# Crystals of three elements: density, formation energy and volume per atom

Here are density, formation energy and volume per atom for 9 crystals of three elements. The calculations used PBE+D3(BJ) and were carried out in VASP 6.6.1. Unlike the other columns, the mean atomic mass needs no calculation. It is fixed by the formula.

| crystal | density (g/cm³) | mean atomic mass (u) | formation energy (eV/atom) | volume per atom (Å³) |
|---|---|---|---|---|
| TlHg3O2 (Pmma) | 10.058 | 139.7 | -0.05 | 23.1 |
| PbSb4Te7 (P-3m1) | 6.901 | 132.3 | -0.16 | 31.8 |
| Sn2Te3Se (P3m1) | 6.573 | 116.5 | -0.10 | 29.4 |
| HfSn3Se8 (Cm) | 6.347 | 97.2 | -0.58 | 25.4 |
| HfSeS (R3m) | 7.032 | 96.5 | -1.32 | 22.8 |
| ZrSn4Se10 (P-3m1) | 5.913 | 90.4 | -0.56 | 25.4 |
| Zr2Sn3Se10 (C2/m) | 5.827 | 88.6 | -0.70 | 25.2 |
| Sn3Se4S2 (P-1) | 5.521 | 81.8 | -0.42 | 24.6 |
| VAg2F6 (P-3m1) | 3.674 | 42.3 | -1.87 | 19.1 |

- The density ranges from 3.674 g/cm³ for VAg2F6 to 10.058 g/cm³ for TlHg3O2.
- Crystals with a higher mean atomic mass mostly have a higher density as well.
- Sn2Te3Se and HfSeS are one exception to this. The mean atomic mass of Sn2Te3Se is higher (116.5 u against 96.5 u). Its density is lower (6.573 g/cm³ against 7.032 g/cm³).
- Of the two, Sn2Te3Se has heavier atoms. It is still the less dense crystal. Its atoms take up more room, at 29.4 Å³ per atom against 22.8 Å³ for HfSeS. Density is mean atomic mass divided by volume per atom, so this explains the difference.